Net spin moments per atom of crystals of three elements

For this table we took 7 crystals of three elements and ran rSCAN calculations in VASP 6.6.1 to get their net spin moments per atom. The structures we used had already been relaxed with PBEsol, a different method from the one used here. The mean atomic mass was simply worked out from each formula and was not part of the calculated results.

| crystal | mean atomic mass (u) | net moment per atom (μB) |
|---|---|---|
| Mn3NiN (P-4m2) | 47.5 | 0.000 |
| CoCuRu (P3m1) | 74.5 | 0.000 |
| CoSnO3 (R32) | 45.1 | 0.600 |
| Co4NiRu3 (Amm2) | 74.7 | 0.929 |
| FeCoNi2 (R3m) | 58.0 | 1.552 |
| Fe5Co4Ni (R-3m) | 57.4 | 2.268 |
| Fe6Co5Pt (Pmmm) | 68.7 | 2.295 |

With almost equal mean atomic masses (74.5 u for CoCuRu, 74.7 u for Co4NiRu3), the two still differed clearly in net spin moment per atom, 0.000 μB against 0.929 μB. Here net spin moment per atom did not follow mean atomic mass in either direction in any clear way. Averaged over the 3 crystals that contain iron, the net spin moment per atom came to 2.038 μB, and over the rest to 0.382 μB.